The table below lists the distance to the site's neighbours and change in volume per atom of 6 oxygen-doped crystals, all calculated with HSE06 in the unnamed code.

```
crystal     crystal structure                     defect  mean distance to neighbours (Å)  change in volume (%)
ScZrAgS4                 Imma  O-doped, cell of 28 atoms                            2.346                  -1.5
In7As4P3                   R3  O-doped, cell of 28 atoms                            2.297                  -2.6
Nb4N5                    I4/m  O-doped, cell of 36 atoms                            2.268                   0.4
Ir3S8                     R-3  O-doped, cell of 33 atoms                            2.145                  -1.3
SiC                      P3m1  O-doped, cell of 70 atoms                            2.049                   0.1
BaAl2Se2S2               Cccm  O-doped, cell of 28 atoms                            1.768                  -2.0
```

There is no obvious trend linking change in volume per atom to distance to the site's neighbours among these crystals.